Effective hole mass, elastic constant C11, electronic permittivity and heat capacity at 300 K for a set of crystals that contain nitrogen

For 8 crystals that contain nitrogen I computed the effective hole mass, elastic constant C11, electronic permittivity and heat capacity at 300 K with PBEsol in Quantum ESPRESSO 7.5, and the results are collected in the table below.

```
crystal          hole mass (mₑ)  C11 (GPa)  electronic relative permittivity  isobaric heat capacity at 300 K (J/(K·mol of atoms))
ScInN2 (P3m1)              0.40     222.50                               6.9                                                  19.2
Sc2AlN3 (P-3m1)            0.43     454.98                               9.4                                                  18.5
ScInN2 (R3m)               0.94     230.73                               7.1                                                  19.2
MgGeN2 (I-42d)             0.53     243.70                               5.1                                                  17.4
MgCN2 (R-3m)               1.18     147.37                               3.4                                                  16.4
ScAlN2 (R-3m)              0.48     476.18                               8.1                                                  18.0
LiNO3 (R-3c)               3.51     103.66                               2.7                                                  16.9
Al2GaN3 (P3m1)             0.72     390.56                               5.0                                                  16.1
```

The 4 crystals that contain scandium have a mean heat capacity at 300 K of 18.7 J/(K·mol of atoms), against 16.7 J/(K·mol of atoms) for the rest. On the whole, a higher heat capacity at 300 K goes along with a higher electronic permittivity in this set. The trend breaks for ScInN2 (P3m1) relative to ScAlN2, where a higher heat capacity at 300 K (19.2 J/(K·mol of atoms) rather than 18.0 J/(K·mol of atoms)) comes with an electronic permittivity that is lower, namely 6.9 rather than 8.1.